Nitrogen-doped crystals that contain oxygen: substitution energy and density of states near the Fermi level

The table holds calculated substitution energy and density of states near the Fermi level. It covers 12 nitrogen-doped crystals that contain oxygen. The calculations used PBEsol in VASP.

\begin{tabular}{lrrrr}
\hline
crystal & crystal structure & defect & substitution energy (eV) & DOS within 0.4 eV of the Fermi level (states/eV per atom) \\
\hline
TiRu3O8 & Cmmm & N-doped, cell of 24 atoms & 1.8 & 0.6 \\
TaWO4 & Cmmm & N-doped, cell of 24 atoms & 2.5 & 0.4 \\
SrPd3O4 & Pm-3n & N-doped, cell of 32 atoms & 2.9 & 0.3 \\
BaRuO3 & R-3m & N-doped, cell of 30 atoms & 2.3 & 0.5 \\
OsO2 & P4\_2/mnm & N-doped, cell of 24 atoms & 1.9 & 0.6 \\
Ga2CO & P3m1 & N-doped, cell of 36 atoms & -2.3 & 0.1 \\
KNb4O5F & P4/mmm & N-doped, cell of 33 atoms & 2.3 & 0.3 \\
CdCO & I2\_12\_12\_1 & N-doped, cell of 24 atoms & 0.9 & 0.2 \\
IrRuO4 & Cmmm & N-doped, −1.5\% biaxial strain in the (100) plane, cell of 24 atoms & 2.0 & 0.5 \\
IrO2 & Pa-3 & N-doped, cell of 24 atoms & 1.7 & 0.5 \\
CuO & wurtzite & N-doped, cell of 36 atoms & 2.5 & 1.0 \\
InCu3O2 & R-3m & N-doped, cell of 24 atoms & 2.4 & 0.2 \\
\hline
\end{tabular}

In this table the density of states near the Fermi level and the substitution energy show no clear relation. The substitution energy ranges from −2.3 eV for N-doped Ga2CO to 2.9 eV for N-doped SrPd3O4.

We treat neutral defects only. The reference for exchanged atoms is the pure elements.